**The gap between filled and empty levels and maximum shift of a host atom of oxygen vacancies**

What follows is a table of 8 oxygen vacancies, each given with its gap between filled and empty levels and maximum shift of a host atom. None of these figures was measured: they come from calculations with PBEsol, carried out in VASP.

```
crystal    crystal structure                                                                defect  gap between filled and empty levels (eV)  max. shift of a host atom (Å)
Si3GeO8                 C2/m                             O vacancy (site 3 of 3), cell of 35 atoms                                     3.875                           0.62
ScAl3O6                   Cm                   O vacancy (next to 1 Al and 2 Sc), cell of 29 atoms                                     1.169                           0.19
NaLiNb2O6                 R3                             O vacancy (4-fold site), cell of 39 atoms                                     0.116                           0.15
BaO2                    Immm  O vacancy, −1.6% biaxial strain in the (100) plane, cell of 23 atoms                                     2.197                           0.49
AlGa3GeO8                 Cm                             O vacancy (site 4 of 8), cell of 25 atoms                                     2.489                           0.33
Ga2O3                   R-3c                                           O vacancy, cell of 39 atoms                                     2.094                           0.30
CaTi2PbO6               Pmm2                             O vacancy (site 1 of 4), cell of 29 atoms                                     0.000                           0.17
BaTiO3      cubic perovskite                                           O vacancy, cell of 34 atoms                                     0.000                           0.23
```

Broadly speaking, gap between filled and empty levels and maximum shift of a host atom increase together in this table. The trend fails for the O vacancy in NaLiNb2O6 against the O vacancy in BaTiO3: the O vacancy in NaLiNb2O6 leads in gap between filled and empty levels (0.116 eV against 0.000 eV), but its maximum shift of a host atom is smaller (0.15 Å against 0.23 Å). Among these crystals, the O vacancy in Si3GeO8 has the largest maximum shift of a host atom, at 0.62 Å, and the O vacancy in NaLiNb2O6 the smallest, at 0.15 Å.